For 12 crystals that contain arsenic, the mean nearest-neighbour distance and effective electron mass below were computed with PBE using CP2K 2026.2.

| crystal | mean nearest-neighbour distance (Å) | electron mass (mₑ) |
|---|---|---|
| B3SbAsP (P3m1) | 2.061 | 0.310 |
| MgHfAs2 (I-42d) | 2.616 | 0.812 |
| Al2SbAs (C222) | 2.550 | 0.136 |
| LuAsO4 (I4_1/amd) | 1.820 | 0.424 |
| B6Sb3AsP2 (P31m) | 2.068 | 0.329 |
| Al4SbAsP2 (R3m) | 2.442 | 0.347 |
| AlGa2As2P (Imm2) | 2.427 | 0.068 |
| B4AsN3 (P-43m) | 1.699 | 0.349 |
| B3BiSbAs (P3m1) | 2.203 | 0.156 |
| Al5In3As2P6 (C2) | 2.444 | 0.167 |
| Hf2As2S (P-3m1) | 2.631 | 0.327 |
| RuAs2 (Pnnm) | 2.470 | 0.803 |

No clear link between mean nearest-neighbour distance and effective electron mass appears in these values. The mean nearest-neighbour distance hardly separates MgHfAs2 (2.616 Å) from Hf2As2S (2.631 Å), but the effective electron mass does: 0.812 mₑ against 0.327 mₑ.

The effective electron mass is largest for MgHfAs2, at 0.812 mₑ, and smallest for AlGa2As2P, at 0.068 mₑ. The 4 crystals that contain aluminium have a mean effective electron mass of 0.179 mₑ, the others one of 0.439 mₑ.